Computed change in volume per atom, maximum gap near the Fermi level and substitution energy for a set of phosphorus-doped crystals

Here we look at 10 phosphorus-doped crystals. For each of them the table gives the change in volume per atom, maximum gap near the Fermi level and substitution energy, calculated with r2SCAN+D4 in the unnamed code.

| crystal | crystal structure | defect | change in volume (%) | max. gap near the Fermi level (eV) | substitution energy (eV) |
|---|---|---|---|---|---|
| MgO | rock salt | P-doped, cell of 32 atoms | 7.275 | 3.809 | 10.29 |
| ZnAl2O4 | spinel | P-doped, cell of 28 atoms | 5.598 | 2.277 | 9.02 |
| BaAl2Se2S2 | Cccm | P-doped, cell of 28 atoms | 0.390 | 2.265 | 3.13 |
| Al2CuAgTe4 | I-4 | P-doped, cell of 32 atoms | -2.259 | 1.667 | 0.81 |
| Sr2Ca2BiSbO | I4mm | P-doped, cell of 35 atoms | -1.910 | 1.175 | -0.32 |
| LiC2O2 | C2/m | P-doped, cell of 50 atoms | 3.339 | 1.160 | 0.82 |
| Ca2Ga2O5 | Ima2 | P-doped, cell of 36 atoms | 6.267 | 1.077 | 7.32 |
| AlAgO2 | R-3m | P-doped, cell of 52 atoms | 2.907 | 0.791 | 7.22 |
| ZnO | rock salt | P-doped, cell of 54 atoms | 2.718 | 0.728 | 6.17 |
| Ca3SiO | Imma | P-doped, cell of 30 atoms | 7.077 | 0.505 | 6.34 |

Crystals with a higher substitution energy tend to have a larger change in volume per atom as well. P-doped ZnAl2O4 and P-doped Ca3SiO are one example that goes against this tendency. P-doped ZnAl2O4 has the higher substitution energy (9.02 eV against 6.34 eV), but its change in volume per atom is smaller: 5.598 % against 7.077 %. The substitution energy is almost the same for P-doped Al2CuAgTe4 and P-doped LiC2O2, at 0.81 eV and 0.82 eV. Their changes in volume per atom, -2.259 % and 3.339 %, differ clearly. The defects are neutral, and their energies refer to atoms exchanged with the pure elements.